**Table of density of states near the Fermi level, degree of spin polarisation near the Fermi level and net spin moment per atom for crystals of three elements**

The following 12 crystals of three elements were calculated with WC. The program was FLEUR. The table shows their density of states near the Fermi level, degree of spin polarisation near the Fermi level and net spin moment per atom. Each structure had first been relaxed with a different method, PBE. The mean atomic mass in the table was not computed. It is fixed by the chemical formula.

| crystal | structure | DOS within 0.2 eV of the Fermi level (states/eV per atom) | degree of spin polarisation (%) | mean atomic mass (u) | net moment per atom (μB) |
|---|---|---|---|---|---|
| NbCrO4 | Cmmm | 0.171 | 90.56 | 35 | 0.50 |
| Co3Ni4Ag | P2/m | 1.316 | 75.09 | 65 | 0.96 |
| CoNi2Pt | P2/m | 1.351 | 70.82 | 93 | 0.86 |
| FeCo3Ni4 | P2/m | 1.132 | 70.56 | 58 | 1.25 |
| VCo2Si | Heusler | 0.976 | 36.71 | 49 | 0.69 |
| Cr3Fe3Sn2 | P-6m2 | 0.716 | 19.71 | 70 | 0.89 |
| Hf2TiMo | Heusler | 1.658 | 18.55 | 125 | 0.41 |
| GdGa2Cu | Cmmm | 0.603 | 8.98 | 90 | 1.79 |
| Ti6PdPt | P4/mmm | 1.627 | 8.44 | 74 | 0.16 |
| MnNi2Pt | Pmmm | 1.318 | 8.36 | 92 | 1.18 |
| PtMoSe4 | Cmmm | 0.832 | 4.29 | 101 | 0.10 |
| La3MnBr3 | Pm-3m | 1.108 | 4.10 | 102 | 0.24 |

- The mean atomic mass and the degree of spin polarisation near the Fermi level tend to move in opposite directions. Where the mean atomic mass is higher, the degree of spin polarisation near the Fermi level is mostly lower.
- Not every pair follows this. CoNi2Pt has a mean atomic mass of 93 u, and Cr3Fe3Sn2 one of 70 u. The degree of spin polarisation near the Fermi level of CoNi2Pt is higher, however, at 70.82 % compared with 19.71 %.
- The mean degree of spin polarisation near the Fermi level is 63.30 % among the 4 crystals that contain cobalt. It is 20.37 % among all other entries.